For each of 13 crystals of space group P-6m2, the table gives the Fermi velocity and net spin moment per atom as calculated with PBE in VASP.

| crystal | mean Fermi velocity (×10⁵ m/s) | net moment per atom (μB) |
|---|---|---|
| MnMoN2 | 1.7 | 0.733 |
| Ni3Pt | 1.9 | 0.595 |
| CoNiPd | 2.1 | 0.968 |
| Fe2PI | 2.3 | 0.909 |
| Fe3Pd | 2.3 | 2.105 |
| Mn2TeO | 2.5 | 0.000 |
| FeCo2Ni | 2.5 | 1.624 |
| NiCuPt2 | 2.7 | 0.270 |
| VWSb2 | 2.7 | 0.122 |
| FeNiIr2 | 2.9 | 0.392 |
| Co3Rh | 3.2 | 1.433 |
| FeBC | 4.0 | 0.905 |
| MnZn3 | 4.1 | 0.592 |

Fe3Pd has the largest net spin moment per atom in the table, 2.105 μB. The smallest is that of Mn2TeO, 0.000 μB. Within this set, the Fermi velocity gives no useful indication of the net spin moment per atom. For the 3 members that contain cobalt, the mean net spin moment per atom is 1.342 μB. For all other members it is 0.662 μB.